Here we turn to 9 crystals of space group C2 that contain sulfur. Their volume per atom and effective hole mass, as calculated with PBEsol in GPAW 26.7.0, are listed in the table that follows.

| crystal | volume per atom (Å³) | hole mass (mₑ) |
|---|---|---|
| Cu4SiCS6 | 17.4 | 0.6 |
| Li4SiCS6 | 18.5 | 1.0 |
| Ga2Cu2SeS3 | 19.3 | 0.3 |
| SiGe2S6 | 22.0 | 0.9 |
| Si2SeS3 | 22.6 | 1.1 |
| BiSbS3 | 24.3 | 0.6 |
| Ga2Cd2BiSbS8 | 24.9 | 0.7 |
| GeSeS | 25.1 | 0.5 |
| GeSnTe2S2 | 30.5 | 0.8 |

- Of the crystals in the table, GeSnTe2S2 has the largest volume per atom, 30.5 Å³, and Cu4SiCS6 the smallest, 17.4 Å³.
- Comparing the effective hole mass with the volume per atom, we find no clear pattern connecting the two for these crystals.
- Among the crystals, 3 contain germanium. Their volume per atom averages 25.9 Å³, and that of the others averages 21.2 Å³.